### A table of shear modulus, Poisson's ratio, bulk modulus and c-axis thermal expansion coefficient at 300 K for crystals that contain silicon

The table lists the shear modulus, Poisson's ratio, bulk modulus and c-axis thermal expansion coefficient at 300 K of 9 crystals that contain silicon. All values were calculated with r2SCAN in VASP 6.6.1.

```
crystal	structure	shear modulus (GPa)	Poisson's ratio	bulk modulus (GPa)	c-axis thermal expansion coefficient at 300 K (×10⁻⁶/K)
MoSi2	P6_222	164.22	0.20	222.0	5.38
Co3IrSi4	R3	108.88	0.31	249.9	8.35
SiC	wurtzite	202.67	0.16	228.3	2.39
SiGe	P-3m1	62.85	0.20	84.3	4.41
CrSi2	P6_222	176.73	0.18	219.8	6.27
SiO2	I-42d	32.74	0.02	23.3	-1.77
Co3NiSi4	R3	119.75	0.29	239.0	9.03
WSi2	P6_222	165.01	0.22	237.5	5.04
SiC	P6_3mc	204.36	0.15	227.4	2.39
```

On the whole, the c-axis thermal expansion coefficient at 300 K and the Poisson's ratio rise together, though not in every case. Compare CrSi2 and WSi2. The c-axis thermal expansion coefficient at 300 K is 6.27 ×10⁻⁶/K for CrSi2 and 5.04 ×10⁻⁶/K for WSi2, so CrSi2 has the larger c-axis thermal expansion coefficient at 300 K. Still, its Poisson's ratio of 0.18 is lower than the 0.22 of WSi2. The range of c-axis thermal expansion coefficient at 300 K runs from -1.77 ×10⁻⁶/K for SiO2 up to 9.03 ×10⁻⁶/K for Co3NiSi4.